Here we look at 6 crystals that contain niobium. For each one, the table gives the maximum zone-centre phonon frequency without LO shift, density, density of states near the Fermi level and minimum optical phonon frequency as calculated with PBE using VASP 6.6.1.

| crystal | structure | max. phonon at Γ, no LO shift (cm⁻¹) | density (g/cm³) | DOS within 0.2 eV of the Fermi level (states/eV per atom) | min. optical phonon at Γ (cm⁻¹) |
|---|---|---|---|---|---|
| NbAg7 | Im-3m | 175.41 | 9.772 | 1.7 | -55 |
| MgHf2Nb | Pmm2 | 258.73 | 9.351 | 1.0 | 30 |
| TiNb | Cmmm | 172.13 | 6.669 | 1.7 | 63 |
| NbGaCo2 | P4/mmm | 244.69 | 8.893 | 0.8 | 142 |
| TiNbAl6 | Cmmm | 374.61 | 3.933 | 0.3 | 162 |
| NbNiSi | half-Heusler | 293.91 | 6.553 | 1.0 | 251 |

Next, compare minimum optical phonon frequency and density. In this table, a higher minimum optical phonon frequency usually goes along with a lower density. Exceptions do occur, such as NbGaCo2 compared with TiNb. With 142 cm⁻¹ against 63 cm⁻¹, NbGaCo2 has the higher minimum optical phonon frequency, but its density (8.893 g/cm³) is higher than that of TiNb (6.669 g/cm³). Some phonon frequencies in a table like this one can be negative. By convention these stand for imaginary frequencies, which show that the structure is not stable in this form.